The density and mean nearest-neighbour distance of selected crystals of space group Cm, as calculated

What follows is a table of density and mean nearest-neighbour distance for 9 crystals of space group Cm, computed with UPET at the PET-OMat-S level. The column with the mean atomic mass is taken from the formula of each crystal rather than from the calculations.

```
crystal       density (g/cm³)  mean atomic mass (u)  mean nearest-neighbour distance (Å)
Pt8Si5Ge3                12.5                 119.9                               2.4485
Ga2Ge2Te5                 5.8                 102.5                               2.7302
Ge2BiSbTeSe4              5.8                 102.2                               2.6636
Al5In3Sb8                 4.7                  90.8                               2.7264
TiNbO4                    4.3                  34.1                               1.9235
AlGa5As3P3                4.3                  57.8                               2.4095
Sc3GaN4                   4.1                  32.6                               2.0615
YAl2N3                    3.9                  30.8                               1.9561
AlGa2InP4                 3.8                  50.6                               2.4046
```

The mean nearest-neighbour distance ranges from 1.9235 Å for TiNbO4 up to 2.7302 Å for Ga2Ge2Te5. In general, the mean nearest-neighbour distance follows the mean atomic mass: where the mean atomic mass is higher, the mean nearest-neighbour distance is usually larger too. One departure from this trend is Pt8Si5Ge3: its mean atomic mass of 119.9 u is higher than that of Al5In3Sb8 (90.8 u), yet its mean nearest-neighbour distance, 2.4485 Å, is smaller than the 2.7264 Å of Al5In3Sb8. These results do not establish that all of the crystals can be made. Some of them exist only on paper.